The 13 crystals that contain tin in the table were treated with PBEsol in the unnamed plane-wave code, and their transverse speed of sound, Poisson's ratio, mean nearest-neighbour distance and elastic constant C33 are given as calculated.

| crystal | structure | transverse speed of sound (km/s) | Poisson's ratio | mean nearest-neighbour distance (Å) | C33 (GPa) |
|---|---|---|---|---|---|
| SnSiO4 | I4_1md | 3.87 | 0.321 | 1.81 | 572 |
| MgSnO3 | R32 | 3.77 | 0.283 | 2.05 | 260 |
| BaCaSn2O6 | P4/mmm | 3.73 | 0.264 | 2.19 | 303 |
| Si7Sn3 | R3m | 3.28 | 0.254 | 2.41 | 149 |
| MgAg2SnS4 | I-42m | 1.86 | 0.386 | 2.45 | 75 |
| Ge11Sn | P3m1 | 2.76 | 0.238 | 2.48 | 147 |
| Si7Sn5 | P3m1 | 2.79 | 0.275 | 2.51 | 130 |
| Hg2GeSnAs4 | I-4 | 1.93 | 0.305 | 2.52 | 78 |
| CuAu5Sn6 | P-3m1 | 1.50 | 0.372 | 2.75 | 166 |
| In2SnTe | I-42d | 1.68 | 0.310 | 2.82 | 51 |
| CdSn4Se5 | I4/m | 2.00 | 0.300 | 2.87 | 131 |
| Zr5Sn3 | P6_3/mcm | 2.79 | 0.278 | 2.89 | 217 |
| SnTe | R3m | 2.17 | 0.231 | 3.13 | 69 |

Ordered by elastic constant C33, the crystals fall roughly into the same order of transverse speed of sound. One departure from this trend concerns CuAu5Sn6 and SnTe. Although the elastic constant C33 of CuAu5Sn6 is higher (166 GPa versus 69 GPa), its transverse speed of sound is lower (1.50 km/s versus 2.17 km/s). A mean transverse speed of sound of 3.79 km/s is found for the 3 crystals that contain oxygen, compared with 2.28 km/s for all others.